Results for crystals of space group Fm-3m that contain oxygen: density, lattice parameter a and band gap

For 10 crystals of space group Fm-3m that contain oxygen, the table gives the density, lattice parameter a and band gap. These are calculated values, obtained with r2SCAN in GPAW 26.7.0.

| crystal | density (g/cm³) | a (Å) | band gap (eV) |
|---|---|---|---|
| Sr2ZrSnO6 | 5.8 | 8.191 | 5.002 |
| Sr2HfSnO6 | 6.9 | 8.173 | 4.888 |
| Sr2TiSnO6 | 5.7 | 7.970 | 3.571 |
| LuAl2BiO6 | 8.6 | 7.434 | 2.943 |
| KYSn2O6 | 5.9 | 8.025 | 2.677 |
| Ba2MgMoO6 | 6.1 | 8.112 | 2.464 |
| K2TaNbO6 | 5.9 | 7.976 | 2.256 |
| Sr2MnWO6 | 6.5 | 8.053 | 0.366 |
| CaV2O6 | 3.9 | 7.419 | 0.199 |
| Ba2TiRuO6 | 6.7 | 8.002 | 0.000 |

Knowing the density of a crystal here tells you little about its lattice parameter a.